A comparison of formation energy and mean nearest-neighbour distance among crystals of three elements

The table below lists the formation energy and mean nearest-neighbour distance of 11 crystals of three elements, calculated with PBEsol in the unnamed plane-wave code. The mean atomic mass column needs no calculation, since it is fixed by the formula of each crystal.

```
crystal   structure  mean atomic mass (u)  formation energy (eV/atom)  mean nearest-neighbour distance (Å)
Ca3V2O8        C2/m                 26.93                     −2.8928                               1.8356
Sc4In2O9         Cm                 36.90                     −2.8835                               2.0818
YCuO2      P6_3/mmc                 46.11                     −2.4130                               1.9168
Ti3SiC2    P6_3/mmc                 32.62                     −0.9301                               2.1904
Al2RhOs     Heusler                 86.78                     −0.7394                               2.5819
B6SbN5           Cm                 21.39                     −0.5256                               1.6102
NbVC           P3m1                 51.95                     −0.4851                               2.0761
NiPdSi2        P2_1                 55.32                     −0.4323                               2.3986
MgSnAs2         R3m                 73.21                     −0.2150                               2.5802
In4CoPd      P4/mmm                104.11                     −0.1673                               2.6707
NiAg5Sn2         Pm                104.43                     −0.0090                               2.8036
```

In this set, a higher mean atomic mass generally comes with a higher formation energy, although the relation is not strict. The trend has exceptions. Sc4In2O9 has a higher mean atomic mass than B6SbN5 (36.90 u against 21.39 u), yet its formation energy, −2.8835 eV/atom, is lower than that of B6SbN5, −0.5256 eV/atom. Mean formation energy: −2.7298 eV/atom for the 3 crystals that contain oxygen, −0.4380 eV/atom for all others. The highest formation energy in the table, −0.0090 eV/atom, is found for NiAg5Sn2. At the other end, Ca3V2O8 has the lowest formation energy, −2.8928 eV/atom.